### Calculated layer spacing, effective hole mass and mean nearest-neighbour distance of sheets that contain selenium

This table covers 8 sheets that contain selenium. The layer spacing, effective hole mass and mean nearest-neighbour distance shown for each were computed with rev-vdW-DF2, and the runs were done in CP2K 2026.2.

| crystal | form | layer spacing (Å) | hole mass (mₑ) | mean nearest-neighbour distance (Å) |
|---|---|---|---|---|
| CdPSe3 | 2 layers | 6.708 | 0.6 | 2.36 |
| W2MoSe3S3 | 2 layers | 6.458 | 1.2 | 2.46 |
| PbBi2Se4 | 2 layers | 13.314 | 1.4 | 2.99 |
| WMoSe3S | 2 layers | 6.463 | 1.1 | 2.48 |
| Sn2Se3S | 2 layers | 6.007 | 0.4 | 2.70 |
| ZrHfSe4 | 2 layers | 6.216 | 0.2 | 2.69 |
| Ge2SeS | 4 layers | 5.452 | 0.5 | 2.52 |
| WSeS | 2 layers | 6.475 | 1.1 | 2.46 |

Crystals with a larger layer spacing mostly have a larger effective hole mass as well, though the trend is not strict. Compare CdPSe3 and W2MoSe3S3. The layer spacing is larger for CdPSe3 (6.708 Å against 6.458 Å), but the effective hole mass of CdPSe3 is smaller (0.6 mₑ against 1.2 mₑ), contrary to the trend. Of all the crystals listed, PbBi2Se4 has the largest effective hole mass (1.4 mₑ) and ZrHfSe4 the smallest (0.2 mₑ). If we split the table, the 3 crystals that contain tungsten come to a mean effective hole mass of 1.1 mₑ, compared with 0.6 mₑ for the remaining ones.